Below are 7 crystals of two elements with their volume per atom and Young's modulus. Each value was calculated in VASP with optB88-vdW.

| crystal | structure | volume per atom (Å³) | Young's modulus (GPa) |
|---|---|---|---|
| AlCo3 | Cu3Au type | 11.306 | 116.5 |
| NbGe2 | I4/mmm | 16.630 | 257.4 |
| InSb | zinc blende | 36.201 | 47.6 |
| YN | rock salt | 14.661 | 299.5 |
| GeSn | zinc blende | 30.203 | 67.9 |
| ScBi | rock salt | 27.183 | 84.5 |
| LaBi | rock salt | 36.586 | 70.5 |

The highest Young's modulus belongs to YN (299.5 GPa). The lowest Young's modulus belongs to InSb (47.6 GPa). Crystals with a larger volume per atom mostly have a lower Young's modulus. There are exceptions. One exception is NbGe2. It has a larger volume per atom than AlCo3 (16.630 Å³ against 11.306 Å³), but its Young's modulus is higher (257.4 GPa against 116.5 GPa).